Effective electron mass and minimum direct gap in crystals that contain oxygen, calculated values

Below are 8 crystals that contain oxygen. The columns give their effective electron mass and minimum direct gap. These values come from PW91 calculations in PySCF. The geometry of each crystal was first relaxed with PBEsol.

| crystal | electron mass (mₑ) | minimum direct gap (eV) |
|---|---|---|
| BaSrHfTiO6 (Pmm2) | 0.65 | 2.6 |
| BaSrZrTiO6 (Pmm2) | 0.61 | 2.5 |
| SrTiO3 (cubic perovskite) | 0.54 | 2.2 |
| BaSrTiSnO6 (Pmm2) | 0.53 | 3.1 |
| HfGeO4 (Cmmm) | 0.34 | 1.6 |
| Na2O (antifluorite) | 0.33 | 2.0 |
| ZnCdSi2O6 (R3) | 0.32 | 3.2 |
| ZnCdGe2O6 (R3) | 0.21 | 2.1 |

Of all crystals here, BaSrHfTiO6 has the largest effective electron mass. Its value is 0.65 mₑ. The smallest effective electron mass is that of ZnCdGe2O6, at 0.21 mₑ. Knowing the minimum direct gap does not help to predict the effective electron mass for these crystals. 4 crystals contain titanium. Their mean effective electron mass is 0.58 mₑ. The mean for the others is 0.30 mₑ.